Elastic constant C12 and mean nearest-neighbour distance of crystals that contain nitrogen

Below are 12 crystals that contain nitrogen with their elastic constant C12 and mean nearest-neighbour distance, each calculated with vdW-DF-cx using SIESTA 5.4.2.

```
crystal             C12 (GPa)  mean nearest-neighbour distance (Å)
Si3N4 (Fd-3m)           174.0                                1.819
NbN (rock salt)         134.9                                2.200
Cu2CN2 (I4/mmm)         133.3                                1.601
AlN (wurtzite)          133.1                                1.900
HfN (rock salt)         117.6                                2.260
Sn3N4 (Fd-3m)           114.0                                2.157
ZrN (rock salt)         112.8                                2.286
ScInN2 (R-3m)           106.7                                2.274
Ga4AsN3 (P-43m)          90.0                                2.077
Ga4SbN3 (P-43m)          87.2                                2.129
Zn2NCl (P3m1)            73.9                                2.053
Sc2AlGaN4 (P4/mmm)       63.6                                2.145
```

The elastic constant C12 ranges from 63.6 GPa for Sc2AlGaN4 to 174.0 GPa for Si3N4. Knowing the elastic constant C12 of a crystal in this table says little about its mean nearest-neighbour distance. The mean nearest-neighbour distance of NbN is 2.200 Å, that of Cu2CN2 1.601 Å, although their elastic constant C12 is nearly the same (134.9 GPa against 133.3 GPa).